Crystals of space group I-42m that contain oxygen: formation energy, volume per atom and density

The table lists the formation energy, volume per atom and density of 9 crystals of space group I-42m that contain oxygen, calculated with r2SCAN in the unnamed code. Mean atomic mass follows from the formula alone and is not a result of the calculations.

```
crystal    formation energy (eV/atom)  mean atomic mass (u)  volume per atom (Å³)  density (g/cm³)
Zr3GeO8                        -3.274                  39.5                  11.0              6.0
Zr3SnO8                        -3.224                  43.4                  11.4              6.3
BaZr2SnO6                      -3.057                  53.4                  14.4              6.2
Be3CdO4                        -2.310                  25.4                   8.7              4.8
GeSn3O8                        -1.710                  46.4                  10.8              7.1
Cs3NbO8                        -1.540                  51.6                  19.1              4.5
K3NbO8                         -1.537                  28.2                  15.0              3.1
Rb3NbO8                        -1.530                  39.8                  16.7              3.9
Na3NbO8                        -1.458                  24.2                  12.2              3.3
```

For most crystals, the higher the density, the lower the formation energy. The trend does not always hold. GeSn3O8 has a higher density than Zr3GeO8 (7.1 g/cm³ against 6.0 g/cm³), yet its formation energy is higher: -1.710 eV/atom compared with -3.274 eV/atom.